For 6 crystals of space group Aea2, the band gaps were calculated with PBE, using CP2K 2026.2, and are collected in the table. The geometries used here were obtained from an earlier relaxation with PBEsol. The mean atomic mass is not a calculated result. It follows directly from the chemical formula.

| crystal | band gap (eV) | mean atomic mass (u) |
|---|---|---|
| Sn2CN4 | 1.9 | 43.6 |
| Ga2Ag2Au | 0.0 | 110.4 |
| In2Ag2Au | 0.0 | 128.5 |
| Si2CN4 | 4.3 | 17.7 |
| Ag2AuSb2 | 0.0 | 131.2 |
| Ge2CN4 | 3.3 | 30.5 |

The band gap decreases steadily down the group in the series Si2CN4 4.3 eV, Ge2CN4 3.3 eV, Sn2CN4 1.9 eV, in which only one element is varied. Crystals with a higher mean atomic mass mostly have a smaller band gap. The 3 crystals that contain carbon have a mean band gap of 3.2 eV, against 0.0 eV for the remaining crystals.

With PBE, band gaps are usually obtained smaller than measured.